Table of transverse speed of sound and mean nearest-neighbour distance for crystals that contain chromium

The table lists the transverse speed of sound and mean nearest-neighbour distance of 13 crystals that contain chromium, calculated with PET-OMat-S in UPET. Mean atomic masses are taken from the formulas, not from the calculations.

| crystal | structure | transverse speed of sound (km/s) | mean nearest-neighbour distance (Å) | mean atomic mass (u) |
|---|---|---|---|---|
| V3CrTe6 | R-3 | 1.7 | 2.747 | 97.0 |
| BaCrSb2 | I4/mmm | 1.8 | 3.073 | 108.2 |
| MgCr4CuSe8 | F-43m | 2.2 | 2.503 | 66.3 |
| CrPd3Pt | Cm | 2.3 | 2.726 | 113.3 |
| MnCrSeS | P3m1 | 2.5 | 2.510 | 54.5 |
| Cr3Sn | P6_3/mmc | 2.7 | 2.465 | 68.7 |
| TiCr2Ga5 | I4/mmm | 2.8 | 2.630 | 62.6 |
| Hf2Cr3N5 | I4/mmm | 3.5 | 2.064 | 58.3 |
| Cr4AlN3 | P6_3/mmc | 3.8 | 2.088 | 34.6 |
| Cr2AsP | Pmn2_1 | 3.9 | 2.343 | 52.5 |
| MnCr5 | Cmmm | 3.9 | 2.456 | 52.5 |
| CrWSi4 | Cmmm | 4.7 | 2.544 | 58.0 |
| Cr2AlGaO6 | R3 | 4.7 | 1.934 | 29.7 |

Crystals with a higher transverse speed of sound tend to have a lower mean atomic mass. An exception is CrWSi4. With a higher transverse speed of sound than Cr4AlN3 (4.7 km/s and 3.8 km/s), it has the higher mean atomic mass (58.0 u and 34.6 u). Another case concerns CrPd3Pt and V3CrTe6. The transverse speed of sound is higher for CrPd3Pt (2.3 km/s versus 1.7 km/s), and yet the mean atomic mass of CrPd3Pt (113.3 u) is higher than that of V3CrTe6 (97.0 u).